Screening of point defects in crystals that contain selenium by substitution energy, density of states near the Fermi level and change in volume per atom

The table below lists the substitution energy, density of states near the Fermi level and change in volume per atom of 7 point defects in crystals that contain selenium, all calculated with PBEsol in VASP.

<table>
<tr><th>crystal</th><th>crystal structure</th><th>defect</th><th>substitution energy (eV)</th><th>DOS within 0.4 eV of the Fermi level (states/eV per atom)</th><th>change in volume (%)</th></tr>
<tr><td>Cu3Ag2Se4</td><td>P-43m</td><td>Ca-doped, cell of 36 atoms</td><td>-2.4</td><td>0.638</td><td>1.766</td></tr>
<tr><td>Rh3Pb2Se2</td><td>R-3m</td><td>Te-doped, cell of 28 atoms</td><td>0.5</td><td>0.496</td><td>1.139</td></tr>
<tr><td>Cu3Se2</td><td>P-42_1m</td><td>Li-doped, cell of 30 atoms</td><td>-1.4</td><td>0.554</td><td>0.421</td></tr>
<tr><td>InAgSe2</td><td>R-3m</td><td>Cd-doped, cell of 28 atoms</td><td>0.5</td><td>0.390</td><td>-0.367</td></tr>
<tr><td>PdSbSe</td><td>P2_13</td><td>S-doped, cell of 24 atoms</td><td>0.0</td><td>0.392</td><td>-0.797</td></tr>
<tr><td>PdTeSe</td><td>P3m1</td><td>C-doped, cell of 27 atoms</td><td>4.6</td><td>0.442</td><td>-1.179</td></tr>
<tr><td>Bi2Se</td><td>I4_1/amd</td><td>C-doped, cell of 24 atoms</td><td>4.0</td><td>0.384</td><td>-3.197</td></tr>
</table>

The substitution energy spans from -2.4 eV for Ca-doped Cu3Ag2Se4 up to 4.6 eV for C-doped PdTeSe. As a rule, though not without exceptions, a crystal with a larger change in volume per atom in this table has a lower substitution energy. Not every crystal fits, though. Te-doped Rh3Pb2Se2 has a change in volume per atom of 1.139 % against -0.797 % for S-doped PdSbSe, but its substitution energy, at 0.5 eV, is higher than the 0.0 eV of S-doped PdSbSe. Each defect is neutral, and any atom added or removed is exchanged with its pure element.